The table below lists the maximum gap near the Fermi level and substitution energy of 13 point defects in crystals that contain aluminium, all calculated with r2SCAN in VASP 6.6.1.

| crystal | crystal structure | defect | max. gap near the Fermi level (eV) | substitution energy (eV) |
|---|---|---|---|---|
| AlAgHg2S4 | I-42m | In-doped, cell of 32 atoms | 0.8 | -0.40 |
| Cs2AlAgCl6 | Fm-3m | Sn-doped, cell of 40 atoms | 2.1 | 2.68 |
| ScAl2In3N6 | P31m | Mg-doped, cell of 36 atoms | 2.0 | -0.15 |
| LaAlO3 | R-3c | Ga-doped, cell of 40 atoms | 4.5 | 3.48 |
| Al8SbAs7 | C2 | Zn-doped, cell of 32 atoms | 1.5 | 1.26 |
| AlGaAg2Se4 | I-4 | Sn-doped, cell of 32 atoms | 0.7 | 2.38 |
| Al4SbAs3 | Pmm2 | Bi-doped, cell of 32 atoms | 1.0 | 0.65 |
| Al2InSb3 | Cm | Mg-doped, cell of 24 atoms | 1.0 | 0.23 |
| GaAlSb2 | I-42d | Ti-doped, cell of 40 atoms | 0.4 | 0.95 |
| AlAs | zinc blende | Mg-doped, cell of 32 atoms | 1.8 | 0.93 |
| AlGaB4N6 | Cm | Sn-doped, cell of 72 atoms | 2.9 | 8.60 |
| Al2O3 | R-3 | N-doped, cell of 40 atoms | 4.2 | 5.60 |
| Na7Al3O8 | P-1 | Ga-doped, cell of 36 atoms | 3.4 | 3.06 |

If the crystals are compared in pairs, the one with the larger maximum gap near the Fermi level mostly has the higher substitution energy too. An exception is found in Mg-doped ScAl2In3N6 and Sn-doped AlGaAg2Se4, where the crystal with the larger maximum gap near the Fermi level, Mg-doped ScAl2In3N6 (2.0 eV against 0.7 eV), has the lower substitution energy, -0.15 eV against 2.38 eV. One more exception involves Mg-doped Al2InSb3 and Ti-doped GaAlSb2. If we compare the two, the maximum gap near the Fermi level of Mg-doped Al2InSb3 is larger, 1.0 eV against 0.4 eV. Its substitution energy, however, is lower: 0.23 eV for Mg-doped Al2InSb3 and 0.95 eV for Ti-doped GaAlSb2. The largest maximum gap near the Fermi level in the table belongs to Ga-doped LaAlO3 (4.5 eV), the smallest to Ti-doped GaAlSb2 (0.4 eV). Taking the 3 crystals that contain oxygen as one group and the rest as another, the mean maximum gap near the Fermi level comes to 4.0 eV and 1.4 eV.

The defect energies refer to atoms exchanged with the pure elements, and the defects themselves are neutral.